Volume per atom and minimum direct gap of crystals of three elements

Listed: volume per atom and minimum direct gap of 12 crystals of three elements, computed with LDA in VASP 6.6.1.

```json
[
  {"crystal": "Cd3PbSe4 (Cm)", "volume per atom (Å³)": 27.4, "minimum direct gap (eV)": 1.363},
  {"crystal": "GaInSe2 (R3m)", "volume per atom (Å³)": 25.6, "minimum direct gap (eV)": 0.277},
  {"crystal": "TiCl2O (P4/mmm)", "volume per atom (Å³)": 20.5, "minimum direct gap (eV)": 1.185},
  {"crystal": "MgSiP2 (Pna2_1)", "volume per atom (Å³)": 20.5, "minimum direct gap (eV)": 1.774},
  {"crystal": "B3SbAs2 (Imm2)", "volume per atom (Å³)": 14.7, "minimum direct gap (eV)": 1.323},
  {"crystal": "CaCdO2 (P4/mmm)", "volume per atom (Å³)": 12.8, "minimum direct gap (eV)": 1.332},
  {"crystal": "ThGeO4 (I4_1/a)", "volume per atom (Å³)": 12.5, "minimum direct gap (eV)": 4.054},
  {"crystal": "ScAlN2 (R3m)", "volume per atom (Å³)": 12.1, "minimum direct gap (eV)": 3.103},
  {"crystal": "NaNbO3 (P4mm)", "volume per atom (Å³)": 12.1, "minimum direct gap (eV)": 2.572},
  {"crystal": "Hf3SiO8 (Pmm2)", "volume per atom (Å³)": 10.3, "minimum direct gap (eV)": 2.720},
  {"crystal": "CdH2O2 (Cm)", "volume per atom (Å³)": 9.4, "minimum direct gap (eV)": 1.611},
  {"crystal": "Al3BN4 (P3m1)", "volume per atom (Å³)": 9.2, "minimum direct gap (eV)": 4.601}
]
```

The volume per atom ranges from 9.2 Å³ for Al3BN4 to 27.4 Å³ for Cd3PbSe4. Where the volume per atom is larger, the minimum direct gap is usually smaller. Compare ThGeO4 (volume per atom 12.5 Å³, minimum direct gap 4.054 eV) with CdH2O2 (volume per atom 9.4 Å³, minimum direct gap 1.611 eV). ThGeO4 has the larger volume per atom, yet the larger minimum direct gap.

With LDA, volumes usually come out slightly too small, which makes densities slightly too high.